This table covers 11 films that contain germanium. Its columns give the ionisation energy, electron affinity and minimum direct gap. The numbers come from revPBE calculations run in SIESTA 5.4.2. Before these calculations, the structures were relaxed. The method used for that step was PBEsol.

| crystal | crystal structure | film | ionisation energy (eV) | electron affinity (eV) | minimum direct gap (eV) |
|---|---|---|---|---|---|
| Si3Ge(010) | Cc | 10.0 Å, H-capped | 4.072 | 3.84 | 0.23 |
| Ge2Sb2Te5(010) | Cm | 6.0 Å | 4.101 | 3.62 | 0.50 |
| CdGeP2(110) | I-42d | 6.1 Å | 5.188 | 4.59 | 0.60 |
| GeTe(11-20) | R3m | 12.5 Å | 4.442 | 3.81 | 0.64 |
| Si2GeC(100) | Pmn2_1 | 10.1 Å | 4.682 | 4.38 | 0.71 |
| ZnBeGeSnP4(100) | I-4 | 8.1 Å | 4.745 | 3.99 | 0.87 |
| Si4GeC3(010) | Cm | 6.4 Å | 4.727 | 4.09 | 1.11 |
| Si2Ge3Sn(11-20) | P3m1 | 4.1 Å, H-capped | 4.856 | 2.66 | 2.23 |
| TiGe2O6(001) | C2 | 5.8 Å | 7.066 | 4.62 | 2.45 |
| SiGeO4(001) | P-42_1m | 5.6 Å | 7.833 | 5.01 | 3.06 |
| MgGeO3(100) | C2/m | 18.5 Å | 7.650 | 4.65 | 3.09 |

Now compare the electron affinity with the ionisation energy. Crystals with a larger electron affinity mostly have a higher ionisation energy as well. This is a tendency, not a strict rule. Take Si3Ge(010) and Si2Ge3Sn(11-20) as a counterexample. Their electron affinity values are 3.84 eV and 2.66 eV. Their ionisation energy values are 4.072 eV and 4.856 eV. So Si3Ge(010) has the larger electron affinity, but its ionisation energy is lower. Which crystal has the largest electron affinity? The answer is SiGeO4(001), with 5.01 eV. The smallest electron affinity is found for Si2Ge3Sn(11-20), with 2.66 eV.